**Computed volume per atom and band gap for a set of crystals that contain oxygen**

What follows is a table of volume per atom and band gap for 10 crystals that contain oxygen, computed with the unnamed plane-wave code at the rVV10 level.

| crystal | volume per atom (Å³) | band gap (eV) |
|---|---|---|
| H8C13O (P2/c) | 9.333 | 2.44 |
| H5SeC9ClO (P-1) | 11.280 | 1.08 |
| TiNb3O8 (P2/m) | 11.813 | 0.00 |
| In2CuO4 (spinel) | 13.300 | 0.00 |
| ZnCuO2 (Pmma) | 13.326 | 0.00 |
| AuO2 (Cmcm) | 13.723 | 0.00 |
| SnO (rock salt) | 17.037 | 0.00 |
| CaSnO2 (P4mm) | 17.995 | 1.42 |
| CdSn5O6 (Pm) | 18.371 | 0.93 |
| SrPb3O4 (Pm) | 18.685 | 1.45 |

There is no evident connection between the band gap and the volume per atom of the crystals listed here.